# Density of states near the Fermi level, formation energy and Fermi velocity across crystals that contain antimony

The table below lists the density of states near the Fermi level, formation energy and Fermi velocity of 6 crystals that contain antimony, calculated with r2SCAN in GPAW. The mean atomic mass in the table is not a calculated result but follows directly from the chemical formula.

| crystal | mean atomic mass (u) | DOS within 0.2 eV of the Fermi level (states/eV per atom) | formation energy (eV/atom) | mean Fermi velocity (×10⁵ m/s) |
|---|---|---|---|---|
| Cu2AgSb (F-43m) | 89.2 | 0.28 | 0.2738 | 6.4 |
| Al2SbAs (P4/mmm) | 62.7 | 0.49 | −0.0454 | 6.4 |
| NiCuSb2 (P-3m1) | 91.4 | 0.36 | −0.1362 | 7.7 |
| PtSb (zinc blende) | 158.4 | 0.66 | −0.1791 | 8.5 |
| PtSb (rock salt) | 158.4 | 0.45 | −0.3154 | 12.1 |
| BaSb2 (P6/mmm) | 127.0 | 0.55 | −0.7661 | 4.6 |

At 0.2738 eV/atom, the formation energy of Cu2AgSb is the highest listed, whereas that of BaSb2, at −0.7661 eV/atom, is the lowest. There is a broad tendency for the formation energy to move opposite to the mean atomic mass, so that a higher mean atomic mass mostly comes with a lower formation energy. Compare PtSb (zinc blende) with BaSb2. The former has the higher mean atomic mass, 158.4 u against 127.0 u, but its formation energy is higher, −0.1791 eV/atom against −0.7661 eV/atom.